**Carbon-doped crystals: distance to the site's neighbours, substitution energy and change in volume per atom**

Ran 17 carbon-doped crystals in MACE 0.3.16 with MACE-MPA-0. The table lists the resulting distance to the site's neighbours, substitution energy and change in volume per atom.

| crystal | crystal structure | defect | mean distance to neighbours (Å) | substitution energy (eV) | change in volume (%) |
|---|---|---|---|---|---|
| YSc3AlN5 | Cm | C-doped, cell of 30 atoms | 2.3272 | 3.52 | 0.7 |
| YSc7N8 | P2/m | C-doped, cell of 32 atoms | 2.2992 | 3.48 | 1.1 |
| Sc4InN5 | C2/m | C-doped, cell of 30 atoms | 2.2933 | 3.28 | 1.1 |
| Sc5PN4 | R-3m | C-doped, cell of 40 atoms | 2.2841 | 2.96 | 0.6 |
| ScAl2InN4 | Pm | C-doped, cell of 32 atoms | 2.0617 | 2.87 | 0.7 |
| Sc2InN3 | Immm | C-doped, +2.4% biaxial strain in the (001) plane, cell of 30 atoms | 2.3044 | 2.81 | 0.2 |
| Si5GeN8 | Pm | C-doped, cell of 42 atoms | 1.7907 | 2.68 | 0.7 |
| Sc3GeN2 | P6_3/mmc | C-doped, cell of 36 atoms | 2.2702 | 2.49 | 0.6 |
| AlGa3PN3 | P3m1 | C-doped, cell of 32 atoms | 1.9690 | 2.48 | 0.0 |
| ScGaN2 | R-3m | C-doped, cell of 28 atoms | 2.1832 | 2.38 | 0.9 |
| Ga6PN5 | P3m1 | C-doped, cell of 36 atoms | 1.9687 | 2.24 | 0.2 |
| AlGa5P3N3 | P3m1 | C-doped, cell of 36 atoms | 2.0965 | 2.15 | -0.2 |
| Ti2AlN | P6_3/mmc | C-doped, cell of 32 atoms | 2.0982 | 1.80 | 0.5 |
| SiGe | wurtzite | C-doped, cell of 48 atoms | 2.0331 | 1.71 | -2.3 |
| FeNiB2 | Pmn2_1 | C-doped, cell of 32 atoms | 2.0893 | 1.70 | 0.1 |
| ZrHfN2 | Pmma | C-doped, cell of 32 atoms | 2.2886 | 1.44 | 0.4 |
| Cu2NF | P-4m2 | C-doped, cell of 32 atoms | 1.8982 | 0.97 | -0.5 |

C-doped SiGe and C-doped FeNiB2 barely differ in substitution energy (1.71 eV, 1.70 eV). In change in volume per atom they are well apart (-2.3 %, 0.1 %). Where the substitution energy is higher, the change in volume per atom is mostly larger as well. C-doped Sc5PN4 and C-doped ScGaN2 go against this. Substitution energy: 2.96 eV for C-doped Sc5PN4, 2.38 eV for C-doped ScGaN2. Change in volume per atom: 0.6 % for C-doped Sc5PN4, 0.9 % for C-doped ScGaN2. So C-doped Sc5PN4 has the higher substitution energy but the smaller change in volume per atom. C-doped AlGa3PN3 and C-doped Ti2AlN are another exception. C-doped AlGa3PN3 has the higher substitution energy (2.48 eV against 1.80 eV), but its change in volume per atom is smaller (0.0 % against 0.5 %). The 8 crystals that contain scandium average 0.7 % in change in volume per atom. The others average -0.1 %. The defects are neutral. Their energies are for atoms exchanged with the pure elements.